# Crystals of space group I-4m2: transverse speed of sound and elastic constant C33

The table lists transverse speed of sound and elastic constant C33 for 10 crystals of space group I-4m2. All values were calculated with PET-MAD-S 1.6 in UPET.

```
crystal	transverse speed of sound (km/s)	C33 (GPa)
Si3Ge5Pb2	2.356	91
Al2GaAs3	3.076	102
Ga5Sb4As	2.428	82
AlIn2SbAs2	2.314	81
Al2GaP3	4.041	123
Al2GaSb3	2.408	74
In5As4P	2.145	78
GaIn2SbAs2	2.209	80
GaB2P3	5.396	264
Al5Sb3As2	2.866	87
```

A higher elastic constant C33 mostly goes with a higher transverse speed of sound in this table. An example that breaks the trend is Si3Ge5Pb2, whose elastic constant C33 of 91 GPa is higher than the 82 GPa of Ga5Sb4As, but whose transverse speed of sound of 2.356 km/s is lower than the 2.428 km/s of Ga5Sb4As.